# Calculated lattice parameter a and density of crystals of space group P31m that contain tin

For 10 crystals of space group P31m that contain tin, the table gives the lattice parameter a and density as calculated with GFN1-xTB in tblite 0.8.0. Unlike the other columns, the mean atomic mass is taken from the formula, not from the calculations.

```
crystal     a (Å)  density (g/cm³)  mean atomic mass (u)
SiGe6Sn5   7.3378              5.4                    88
Si5SnC6    5.5074              4.0                    28
Si2GeSn    7.1312              4.1                    62
SiGe2Sn    7.2062              4.7                    73
Si6Ge5Sn   7.0066              3.8                    54
Si6GeSn5   7.3020              4.4                    70
Si5Sn      6.9572              3.1                    43
SiGe8Sn3   7.2242              5.1                    80
Si5Ge4Sn3  7.1768              4.3                    66
Ge18SnC5   6.5962              5.3                    62
```

Of the crystals in the table, SiGe6Sn5 has the largest lattice parameter a, 7.3378 Å, and Si5SnC6 the smallest lattice parameter a, 5.5074 Å. On the whole, a larger lattice parameter a goes with a higher mean atomic mass. The tendency does not hold for Si6Ge5Sn and Ge18SnC5. Although Si6Ge5Sn has a larger lattice parameter a (7.0066 Å, compared with 6.5962 Å), its mean atomic mass is lower: 54 u against 62 u.